## Table of lattice parameter a and formation energy for crystals of space group P6/mmm that contain silver

For 9 crystals of space group P6/mmm that contain silver, the lattice parameter a and formation energy were calculated with r2SCAN using VASP 6.6.1, and the results are given below.

```
crystal  a (Å)  formation energy (eV/atom)
BaAg5    5.895                      -0.167
NaAlAg3  5.634                      -0.035
Ag2Bi    4.897                       0.200
ThAg2    4.871                      -0.169
ThLaAg4  4.854                      -0.216
Ag2Pb    4.802                       0.138
LaAg2    4.798                      -0.303
Ag2Hg    4.793                       0.106
Ag2P     4.704                       0.455
```

The lattice parameter a ranges from 4.704 Å for Ag2P to 5.895 Å for BaAg5. The data give no sign of a clear connection between lattice parameter a and formation energy. In lattice parameter a, Ag2Pb and LaAg2 are close, at 4.802 Å and 4.798 Å, yet in formation energy they are well apart, at 0.138 eV/atom and -0.303 eV/atom.